None of the numbers below were measured. The gap between filled and empty levels and defect formation energy of these 9 point defects in crystals that contain scandium were calculated with PBEsol in VASP.

| crystal | crystal structure | defect | gap between filled and empty levels (eV) | defect formation energy (eV) |
|---|---|---|---|---|
| ScAlO3 | R32 | Sc-on-Al antisite, cell of 40 atoms | 4.3 | -1.24 |
| Y2Sc2AlN5 | R-3m | N vacancy (next to 6 Sc), cell of 29 atoms | 0.0 | 3.53 |
| ScAlIn2N4 | Cmmm | In-on-Al antisite, cell of 32 atoms | 1.1 | 2.43 |
| Sc2GaIn2N5 | R3m | N vacancy (site 3 of 5), cell of 29 atoms | 0.0 | 2.87 |
| ScAl2InN4 | I-4 | Sc-on-In antisite, cell of 32 atoms | 2.7 | -3.12 |
| ScAl3N4 | Pm-3m | Al-on-Sc antisite, cell of 32 atoms | 2.4 | -0.10 |
| Ba2ScCuO4 | P4/mmm | Sc interstitial, cell of 33 atoms | 0.8 | 1.03 |
| ScNbGe2O8 | I-4 | O vacancy (site 1 of 2), cell of 23 atoms | 1.5 | 3.83 |
| Sc4InN5 | R-3m | N vacancy (site 1 of 3), cell of 29 atoms | 0.0 | 3.64 |

There is a clear tendency here for a higher defect formation energy to come with a smaller gap between filled and empty levels. Not every crystal fits. The O vacancy in ScNbGe2O8 has a defect formation energy of 3.83 eV and the N vacancy in Sc2GaIn2N5 one of 2.87 eV, so the defect formation energy of the O vacancy in ScNbGe2O8 is higher. Yet the gap between filled and empty levels of the O vacancy in ScNbGe2O8 is larger: 1.5 eV against 0.0 eV. Split the table in two. The 5 crystals that contain aluminium average 2.1 eV in gap between filled and empty levels, the others 0.6 eV. The defects here are neutral, and their energies refer to atoms exchanged with the pure elements.